### Computed band gap, mean nearest-neighbour distance and density across crystals of space group C2/m that contain oxygen

Here we look at 14 crystals of space group C2/m that contain oxygen. Their band gap, mean nearest-neighbour distance and density were calculated in VASP with PBEsol, and the table below shows the results. The mean atomic mass in the table is not a result of the calculations, since it follows directly from the chemical formula.

| crystal | mean atomic mass (u) | band gap (eV) | mean nearest-neighbour distance (Å) | density (g/cm³) |
|---|---|---|---|---|
| GaInAu2O4 | 80.3 | 0.000 | 2.04 | 10.04 |
| Pb2TeO5 | 77.7 | 1.265 | 2.02 | 7.49 |
| Co2AuBiO4 | 73.5 | 0.000 | 2.01 | 10.20 |
| Ca2AuO3 | 54.2 | 0.000 | 2.16 | 6.62 |
| Y2Ta2O9 | 52.6 | 0.000 | 1.98 | 6.38 |
| AlGa2Ag3O6 | 48.8 | 0.986 | 1.98 | 6.99 |
| ZrSnO4 | 45.7 | 3.277 | 2.00 | 5.23 |
| TiSn3O8 | 44.3 | 1.896 | 2.00 | 6.26 |
| ZrO2 | 41.1 | 4.394 | 2.00 | 4.63 |
| Al3GaCu4O8 | 33.3 | 1.690 | 1.87 | 5.43 |
| Y2Si2O7 | 31.5 | 4.824 | 1.75 | 4.03 |
| Cr2CoNiO8 | 29.1 | 0.000 | 1.71 | 4.52 |
| Ti5NbO12 | 29.1 | 0.000 | 1.95 | 4.57 |
| Na7LiO8 | 18.5 | 1.873 | 1.95 | 2.58 |

On the whole, the mean atomic mass rises along with the mean nearest-neighbour distance: where the mean nearest-neighbour distance is larger, the mean atomic mass is usually higher too. Not every pair follows the trend. Compare TiSn3O8 and Y2Ta2O9: the mean nearest-neighbour distance is 2.00 Å for TiSn3O8 and 1.98 Å for Y2Ta2O9, while the mean atomic mass is 44.3 u and 52.6 u, so here the mean atomic mass is lower for the crystal whose mean nearest-neighbour distance is larger. Compare Co2AuBiO4 and ZrO2: their mean nearest-neighbour distance is almost the same (2.01 Å and 2.00 Å), but their mean atomic mass clearly differs, 73.5 u against 41.1 u. The mean nearest-neighbour distance is largest for Ca2AuO3, at 2.16 Å, and smallest for Cr2CoNiO8, at 1.71 Å.